Calculated density and mean nearest-neighbour distance of crystals that contain boron

For 15 crystals that contain boron we collect here the density and mean nearest-neighbour distance, obtained from calculations with PET-OMat-S+D3(BJ) in UPET 0.3.1. It should be kept in mind that the mean atomic mass follows from the formula alone and is not a computed result.

```
crystal     structure  density (g/cm³)  mean nearest-neighbour distance (Å)  mean atomic mass (u)
MgCdB4H16        Cmm2            1.687                               1.2976                   8.9
AlB3N4          P-6m2            2.137                               1.5619                  14.4
Al3BN4         Cmc2_1            3.355                               1.7268                  18.5
AlB3P4           Imm2            2.170                               1.9101                  22.9
AlBN2           P-4m2            3.392                               1.6926                  16.5
Al4B3P7            Cm            2.638                               2.0957                  25.5
AlB2SbP2         P3m1            3.901                               2.1097                  38.7
Al2In2BAs5         Cm            4.897                               2.3477                  66.9
AlBP2           P-4m2            2.656                               2.1050                  24.9
InB5P3N3         Amm2            3.172                               1.6465                  25.3
InB6N7           Fmm2            3.405                               1.4813                  19.8
ScB6N7           Fmm2            2.693                               1.4767                  14.8
AlB2N3             R3            3.401                               1.6166                  15.1
B2AsN            Amm2            3.522                               1.6135                  27.6
Al3In2B3N8         Pm            4.888                               1.7268                  28.4
```

The mean nearest-neighbour distance is largest for Al2In2BAs5 (2.3477 Å) and smallest for MgCdB4H16 (1.2976 Å). Crystals with a higher mean atomic mass mostly show a larger mean nearest-neighbour distance too, even if a few do not follow this pattern. A counterexample is provided by B2AsN and Al3BN4. With a mean atomic mass of 27.6 u, B2AsN lies above Al3BN4 at 18.5 u, but its mean nearest-neighbour distance, at 1.6135 Å, is smaller than the 1.7268 Å found for Al3BN4. AlBP2 and InB5P3N3 have almost equal mean atomic mass, 24.9 u and 25.3 u, yet their mean nearest-neighbour distance is quite different: 2.1050 Å for the first and 1.6465 Å for the second.